Below are calculated values of density of states near the Fermi level and substitution energy for 15 point defects in crystals that contain tin. The calculations used PBE in VASP.

```
crystal       crystal structure                             defect  DOS within 0.4 eV of the Fermi level (states/eV per atom)  substitution energy (eV)
InAg6Sn                    Pmm2         Mg-doped, cell of 32 atoms                                                      0.301                    -0.751
Si5GeSnC5                  P3m1         Al-doped, cell of 48 atoms                                                      0.097                    -0.530
LiPd2Sn                 Heusler         Pt-doped, cell of 32 atoms                                                      0.410                     0.021
GeSn                       R-3m         Sb-doped, cell of 28 atoms                                                      0.207                     0.029
AuSn2                      Pbca         In-doped, cell of 24 atoms                                                      0.405                     0.036
Mg6AlSn                   P-6m2         In-doped, cell of 24 atoms                                                      0.426                     0.054
SiGe2Sn3                   P3m1         Sb-doped, cell of 24 atoms                                                      0.197                     0.083
Sr4Sn2BiSbP4               I4mm         Ba-doped, cell of 24 atoms                                                      0.320                     0.102
Si3GeSn2C4                 P3m1          N-doped, cell of 40 atoms                                                      0.128                     0.176
MgSnBi2                     R3m         Sb-doped, cell of 28 atoms                                                      0.266                     0.209
Cu2SnBi                   P-6m2         Cd-doped, cell of 32 atoms                                                      0.407                     0.250
MgTiSnTe4                     –  Bi-doped, sheet, cell of 28 atoms                                                      0.540                     0.487
TaSn2Se3S3                    –  Te-doped, sheet, cell of 27 atoms                                                      0.261                     0.588
MgCu4Sn                   F-43m         Bi-doped, cell of 24 atoms                                                      0.204                     0.590
Si3Ge4Sn2C                 Imm2          V-doped, cell of 30 atoms                                                      0.231                     1.761
```

These data show no clear trend of density of states near the Fermi level with substitution energy. The substitution energy is highest for V-doped Si3Ge4Sn2C, with 1.761 eV. It is lowest for Mg-doped InAg6Sn, with -0.751 eV. All defects here carry no charge. Atoms are exchanged with the pure elements in computing their energies.